Shown below are 19 crystals that contain palladium with their elastic constant C44 and density. All values were calculated with MACE-MPA-0 using MACE.

```
crystal            C44 (GPa)  density (g/cm³)
Li4AlAgPd2 (R-3m)       11.7             5.49
LaAl3Pd2 (P6/mmm)       54.5             6.29
SrZrAl4Pd4 (P4mm)       25.3             6.32
SrGa2Pd2 (I4/mmm)       26.4             7.00
MgTiPd2 (P4/mmm)        52.8             7.27
CoPdSn4 (P4/mmm)        21.7             8.13
Co4Ni5Pd (P4/m)        112.2             9.10
PdPt3Se8 (R-3)          33.4             9.15
FePd (R-3m)             54.0             9.56
Fe6Pd5Pt (P4/mmm)       97.4            10.47
Co7Pd6Pt (P4/mmm)      121.6            11.00
In2AgAuPd2 (P3m1)       15.3            11.47
InAgAuPd3 (P3m1)        20.7            11.96
Au3Pd3Sb2 (R-3m)         5.4            12.79
Ni2PdPt (P4mm)         107.0            13.01
TaPd3 (I4/mmm)         135.9            13.37
Hg4Pd5 (I4/mmm)         37.1            13.57
Au2PdSn (F-43m)         27.2            13.87
PdIrGe (P6_3/mmc)       43.4            14.02
```

The elastic constant C44 does not follow the density in any clear way for these crystals.